I ran r2SCAN calculations in the unnamed plane-wave code for 11 crystals of space group C2/m that contain oxygen. The table gives their static permittivity and formation energy.

```
crystal     static relative permittivity  formation energy (eV/atom)
Al2O3                                8.3                       -3.29
Al2Ga2GeO8                           9.3                       -2.48
NbAlO4                              12.4                       -3.09
MgAs2O6                             20.0                       -1.60
Y2Si2O7                              8.7                       -3.51
Mg2SiGeO6                           16.6                       -2.51
Sr4SnPbO8                           37.6                       -2.43
NbGaO4                              15.1                       -2.57
Sr4GeSnO8                           16.5                       -2.66
La2YCu3O6                           11.8                       -2.52
Na3Y2ScO6                           14.7                       -3.06
```

The highest static permittivity belongs to Sr4SnPbO8, with 37.6. The lowest belongs to Al2O3, with 8.3. Crystals with a higher formation energy mostly have a higher static permittivity as well. It is a tendency, not a strict rule. Compare Al2Ga2GeO8 with Sr4GeSnO8. Al2Ga2GeO8 has the higher formation energy of the two, -2.48 eV/atom against -2.66 eV/atom. Its static permittivity is still lower, 9.3 against 16.5. Averaged over the 3 crystals that contain aluminium, the static permittivity is 10.0. For the rest it is 17.6.